# Values of lattice parameter c and volume per atom in crystals of space group P-31c

Here we report calculated lattice parameter c and volume per atom for 7 crystals of space group P-31c. All values come from PBE calculations run in Quantum ESPRESSO.

| crystal | c (Å) | volume per atom (Å³) |
|---|---|---|
| Ti2O3 | 9.7395 | 10.956 |
| CaLiAlF6 | 9.7611 | 12.119 |
| CaLiGaF6 | 9.8800 | 12.667 |
| CaLiVF6 | 9.9297 | 12.903 |
| Ta6CN2 | 9.8921 | 13.579 |
| CaLiInF6 | 9.9950 | 13.847 |
| SrGeTeS6 | 13.2645 | 25.652 |

The lattice parameter c is largest for SrGeTeS6 (13.2645 Å) and smallest for Ti2O3 (9.7395 Å). Broadly, where the lattice parameter c is larger, the volume per atom is larger too. One exception is given by CaLiVF6 and Ta6CN2: the lattice parameter c is larger for CaLiVF6 (9.9297 Å) than for Ta6CN2 (9.8921 Å), while the volume per atom is smaller for CaLiVF6 (12.903 Å³) than for Ta6CN2 (13.579 Å³). For CaLiAlF6 9.7611 Å, CaLiGaF6 9.8800 Å, CaLiInF6 9.9950 Å, which differ only in one element taken further down the same group, each step brings an increase in the lattice parameter c.